Comparing crystals of space group Cm by minimum optical phonon frequency and estimated Vickers hardness

Below you will find 9 crystals of space group Cm. Their minimum optical phonon frequency and estimated Vickers hardness were calculated with MACE-MPA-0, and MACE was the program used.

\begin{tabular}{lrr}
\hline
crystal & min. optical phonon at Γ (cm⁻¹) & estimated Vickers hardness (GPa) \\
\hline
AlGaB2N4 & 180 & 19.7 \\
B4SbAsP2 & 110 & 10.2 \\
Si13Ge & 99 & 7.3 \\
AlGa3InAs4N & 52 & 4.7 \\
Al3In2As4P & 54 & 4.4 \\
GaIn5As3P3 & 48 & 3.9 \\
GaIn5As3N3 & 36 & 3.5 \\
Al2GaInSb4 & 43 & 3.5 \\
GaIn4Sb4P & 41 & 2.9 \\
\hline
\end{tabular}

Looking down the column, AlGaB2N4 has the highest estimated Vickers hardness in the table (19.7 GPa), while GaIn4Sb4P has the lowest (2.9 GPa). As a general pattern, the minimum optical phonon frequency tends to be higher where the estimated Vickers hardness is higher. Some crystals may not follow it. Looking closely, AlGa3InAs4N and Al3In2As4P do not fit the pattern. The estimated Vickers hardness is 4.7 GPa for AlGa3InAs4N and 4.4 GPa for Al3In2As4P, while the minimum optical phonon frequency is 52 cm⁻¹ for AlGa3InAs4N and 54 cm⁻¹ for Al3In2As4P, so the minimum optical phonon frequency of AlGa3InAs4N is lower. Here is another way to group the data. Taking only the 6 crystals that contain indium, the mean estimated Vickers hardness is 3.8 GPa. All the others give 12.4 GPa.